Density of states near the Fermi level, Fermi velocity and maximum atomic spin moment of crystals that contain iron

All values in the table are calculated. They cover the density of states near the Fermi level, Fermi velocity and maximum atomic spin moment of 7 crystals that contain iron and come from r2SCAN runs in the unnamed code. The geometries used here come from an earlier relaxation with PBE.

```
crystal	DOS within 0.2 eV of the Fermi level (states/eV per atom)	mean Fermi velocity (×10⁵ m/s)	max. spin moment of an atom (μB)
FeHgPt2 (P4/mmm)	0.541	4.72	3.466
FeNi (P4/mmm)	0.622	5.00	2.968
MnFe2Co (P2/m)	0.559	3.65	3.220
Fe2Ni (I4/mmm)	0.694	4.26	2.899
Fe3Si (Fm-3m)	0.699	4.19	2.641
FeCo (Cmmm)	0.484	5.63	2.888
Fe3Ge (Cu3Au type)	0.406	5.18	2.708
```

The largest maximum atomic spin moment belongs to FeHgPt2 (3.466 μB), the smallest maximum atomic spin moment to Fe3Si (2.641 μB). The values give no clear sign that Fermi velocity and maximum atomic spin moment are connected in this set.